Degree of spin polarisation near the Fermi level and net spin moment per atom for a set of crystals of two elements

Values of degree of spin polarisation near the Fermi level and net spin moment per atom for 7 crystals of two elements are given below. They were calculated with SIESTA at the PW91 level. The crystal structures were relaxed beforehand with PBEsol. Mean atomic masses are given from the formula and are not calculation results.

| crystal | structure | degree of spin polarisation (%) | mean atomic mass (u) | net moment per atom (μB) |
|---|---|---|---|---|
| VO2 | P4_2/mnm | 97.61 | 28 | 0.33 |
| FeCo2 | C2/m | 63.53 | 58 | 1.93 |
| ZrMn2 | cubic Laves | 41.05 | 67 | 0.50 |
| GaFe3 | P6_3/mmc | 33.22 | 59 | 1.66 |
| HfCr | WC type | 27.29 | 115 | 1.10 |
| FeMo2 | CdI2 type | 16.41 | 83 | 0.85 |
| Mn3Sn | P6_3/mmc | 0.90 | 71 | 1.29 |

In most cases, the crystal with the higher degree of spin polarisation near the Fermi level has the lower mean atomic mass. The tendency does not hold for HfCr and Mn3Sn. Here HfCr has the higher degree of spin polarisation near the Fermi level, 27.29 % against 0.90 %, but a higher mean atomic mass, 115 u against 71 u. The degree of spin polarisation near the Fermi level ranges from 0.90 % for Mn3Sn to 97.61 % for VO2.